For 9 films that contain niobium we calculated the mean nearest-neighbour distance and density of states near the Fermi level with PBE, using VASP 6.6.1, and collected the results in the table below.

| crystal | crystal structure | film | mean nearest-neighbour distance (Å) | DOS within 0.2 eV of the Fermi level (states/eV per atom) |
|---|---|---|---|---|
| TiNbO4(010) | Cmmm | 6.8 Å | 1.92 | 0.7 |
| NbWO4(100) | Cmmm | 14.1 Å | 1.98 | 0.5 |
| Ta2Nb2CN3(010) | – | 12 Å, C at the surface | 2.03 | 0.3 |
| HfNbN2(11-20) | P-6m2 | 7.6 Å | 2.13 | 0.6 |
| Zr2TiNbSi4(100) | – | 8 Å, Nb at the surface | 2.51 | 0.7 |
| Ti2NbCu3(11-20) | – | 8 Å, Nb at the surface | 2.52 | 1.1 |
| NbMo(100) | – | 8 Å, Mo at the surface | 2.69 | 1.1 |
| Nb2Al3W3(100) | – | 8 Å, W at the surface | 2.71 | 0.8 |
| NbWMo(010) | – | 9 Å, Mo at the surface | 2.72 | 0.9 |

Across the table, a larger mean nearest-neighbour distance tends to go with a higher density of states near the Fermi level. Ta2Nb2CN3(010) and TiNbO4(010) are an example where the tendency fails: the mean nearest-neighbour distance of Ta2Nb2CN3(010) is larger (2.03 Å against 1.92 Å), and still its density of states near the Fermi level, 0.3 states/eV per atom, is lower than the 0.7 states/eV per atom found for TiNbO4(010). NbWMo(010) has the largest mean nearest-neighbour distance in the table, at 2.72 Å. The smallest mean nearest-neighbour distance belongs to TiNbO4(010), at 1.92 Å. With mean nearest-neighbour distances of 2.51 Å and 2.52 Å, Zr2TiNbSi4(100) and Ti2NbCu3(11-20) are nearly alike in this respect. Their densities of states near the Fermi level, however, are 0.7 states/eV per atom and 1.1 states/eV per atom.